For 15 crystals that contain tantalum, the density and volume per atom were calculated with rSCAN using VASP 6.6.1, and the results are collected in the table below. The column for the mean atomic mass is derived from the formula of each crystal rather than from the calculations.

| crystal | structure | mean atomic mass (u) | density (g/cm³) | volume per atom (Å³) |
|---|---|---|---|---|
| TaAl10W | P312 | 53 | 5.679 | 15.46 |
| TiTaSi4 | C2/m | 57 | 6.487 | 14.56 |
| ScTaO4 | Cmmm | 48 | 6.747 | 11.89 |
| TaAl3 | I4/mmm | 65 | 6.960 | 15.62 |
| KTaO3 | cubic perovskite | 54 | 6.999 | 12.72 |
| LiTa2AgO6 | R3 | 57 | 8.245 | 11.53 |
| TaGe | zinc blende | 127 | 8.525 | 24.70 |
| Ta2As3 | C2/m | 117 | 10.146 | 19.20 |
| TiTaMo6 | P4/mmm | 101 | 10.533 | 15.85 |
| Ta4Fe4BiSb3 | P-43m | 127 | 12.034 | 17.49 |
| TaWSb2 | P-6m2 | 152 | 12.447 | 20.29 |
| Ta2Fe2BiSb | P-4m2 | 134 | 12.525 | 17.77 |
| TaCo3 | Cu3Au type | 89 | 12.745 | 11.65 |
| Ta2WMo2 | Fmmm | 148 | 14.836 | 16.51 |
| TaW2N3 | P-6m2 | 98 | 15.713 | 10.40 |

The largest volume per atom in the table belongs to TaGe, at 24.70 Å³, while the smallest is that of TaW2N3, at 10.40 Å³. The mean atomic mass and the volume per atom tend to increase together: crystals with a higher mean atomic mass mostly show a larger volume per atom.

The tendency does not hold for TaW2N3 and TaAl10W. The mean atomic mass is 98 u for TaW2N3 and 53 u for TaAl10W, but the volume per atom of TaW2N3, 10.40 Å³, is smaller than the 15.46 Å³ of TaAl10W. The same irregularity appears for Ta2WMo2 relative to Ta2As3. Here Ta2WMo2 has the higher mean atomic mass of the two, with 148 u against 117 u, and yet its volume per atom is smaller, amounting to 16.51 Å³ as against 19.20 Å³ for Ta2As3. Averaged over the 3 crystals that contain oxygen, the volume per atom is 12.05 Å³. For the others, the mean is 16.62 Å³.